Point defects in crystals that contain strontium compared by maximum shift of a host atom, defect formation energy and outward shift of the neighbours

The table lists 12 point defects in crystals that contain strontium with their maximum shift of a host atom, defect formation energy and outward shift of the neighbours. All values come from r2SCAN calculations run in VASP.

| crystal | crystal structure | defect | max. shift of a host atom (Å) | defect formation energy (eV) | mean outward shift of neighbours (Å) |
|---|---|---|---|---|---|
| Sr2ZrTiO6 | I4/m | O vacancy (4-fold site), cell of 29 atoms | 0.117 | 6.8 | 0.054 |
| SrTiO3 | cubic perovskite | O vacancy, cell of 39 atoms | 0.105 | 6.1 | 0.078 |
| SrGa2Te4 | Cccm | Sr vacancy, cell of 27 atoms | 0.057 | 6.0 | 0.000 |
| Sr2SnS4 | Ama2 | Sn vacancy, cell of 27 atoms | 2.684 | 3.9 | -0.611 |
| SrCuP | P6_3/mmc | Cu-on-P antisite, cell of 24 atoms | 0.127 | 3.5 | 0.127 |
| SrHfSb2 | R-3m | Sb vacancy, cell of 27 atoms | 0.242 | 3.3 | 0.123 |
| SrSe | rock salt | Sr vacancy, cell of 31 atoms | 0.083 | 2.8 | 0.083 |
| Sr3P4 | Fdd2 | P vacancy (7-fold site), cell of 27 atoms | 0.233 | 2.1 | -0.084 |
| SrCuSb | P6_3/mmc | Sb-on-Cu antisite, cell of 24 atoms | 0.337 | 1.1 | 0.337 |
| SrAl2Si2 | P-3m1 | Si-on-Al antisite, cell of 30 atoms | 0.160 | 0.9 | -0.092 |
| SrHfSb2Te2 | P4mm | Hf-on-Sb antisite, cell of 24 atoms | 0.555 | 0.0 | 0.045 |
| Sr4Se3S | Pm-3m | S-on-Se antisite, cell of 32 atoms | 0.046 | -0.2 | -0.045 |

In the table, the O vacancy in Sr2ZrTiO6 has the highest defect formation energy. That value is 6.8 eV. At the other end sits the S-on-Se antisite in Sr4Se3S, with -0.2 eV. Sorting by defect formation energy does not sort the maximum shift of a host atom. The two look unrelated in this set of crystals. Take the 3 crystals that contain antimony as one group. Their defect formation energy averages 1.5 eV. Everything else averages 3.5 eV. The defects here are neutral. Their energies are for atoms exchanged with the pure elements.